The table holds calculated bulk modulus and lattice parameter a for 8 crystals of space group Pm-3n. The method was MACE-MPA-0, and the program was MACE.

```
crystal,bulk modulus (GPa),a (Å)
Nb3In,114.7,5.3288
Nb3Pt,201.0,5.1942
NbMo3,169.2,5.1419
AgMo3,270.3,5.0373
MnW3,124.7,4.9139
NiMo3,278.9,4.8955
Fe3As,192.6,4.5978
Mn3Si,158.1,4.4642
```

NiMo3 has the highest bulk modulus in the table, 278.9 GPa. The lowest bulk modulus belongs to Nb3In, with 114.7 GPa. Is the lattice parameter a related to the bulk modulus here? The table shows no clear link.